For 13 crystals of space group Fd-3m we calculated the minimum optical phonon frequency and elastic constant C11 with PET-OMAD-S, using UPET 0.3.1. The results are collected in the table below.

```
crystal  min. optical phonon at Γ (cm⁻¹)  C11 (GPa)
VW                                181.87     327.39
TaW                               149.81     318.61
NbW                               157.14     317.27
Ni3N4                             200.03     259.55
CsW2N6                           -141.09     118.27
CsW2S6                           -155.87     102.89
Ge3As4                            -38.04      73.35
HfS2                               48.40      73.02
ZrS2                               57.29      69.49
SnS2                               58.60      69.28
LiAl                              270.38      68.52
LiZn                              147.86      63.04
LiGa                              171.07      61.58
```

The minimum optical phonon frequency spans a range from -155.87 cm⁻¹ for CsW2S6 up to 270.38 cm⁻¹ for LiAl. No clear trend links minimum optical phonon frequency to elastic constant C11 in this set of crystals. Although the minimum optical phonon frequency of TaW (149.81 cm⁻¹) almost matches that of LiZn (147.86 cm⁻¹), the elastic constant C11 does not: 318.61 GPa against 63.04 GPa. Group the rows into the 3 crystals that contain lithium and the rest. The first group has a mean minimum optical phonon frequency of 196.44 cm⁻¹, the second a mean of 51.81 cm⁻¹. For VW 181.87 cm⁻¹, NbW 157.14 cm⁻¹, TaW 149.81 cm⁻¹, where only one element changes down a group of the periodic table, the minimum optical phonon frequency decreases throughout. Check the table for negative phonon frequencies before using a structure. A negative value stands for an imaginary frequency, and so the structure is not stable in this form.